The table below gives the ionisation energy and band gap of 9 single layers, as calculated with RPBE in Quantum ESPRESSO. The crystal structures had previously been relaxed with PBEsol, and these calculations were made on the relaxed structures.

\begin{tabular}{lrr}
\hline
crystal & ionisation energy (eV) & band gap (eV) \\
\hline
InS & 6.3 & 2.1 \\
GaInS2 & 6.3 & 2.2 \\
ZrHf2S6 & 6.3 & 1.2 \\
GaS & 6.2 & 2.6 \\
In2Se3 & 6.1 & 0.5 \\
Bi2Se3 & 5.8 & 1.0 \\
Sb2Se3 & 5.3 & 0.6 \\
PbSb2Te4 & 4.9 & 0.8 \\
SnSb2Te4 & 4.7 & 0.6 \\
\hline
\end{tabular}

The ionisation energy generally increases with the band gap. Where the band gap is larger, the ionisation energy is for the most part higher too. Compare PbSb2Te4 and In2Se3: the band gap is larger for PbSb2Te4 (0.8 eV against 0.5 eV), whereas the ionisation energy of PbSb2Te4 is lower (4.9 eV against 6.1 eV). This does not follow the tendency.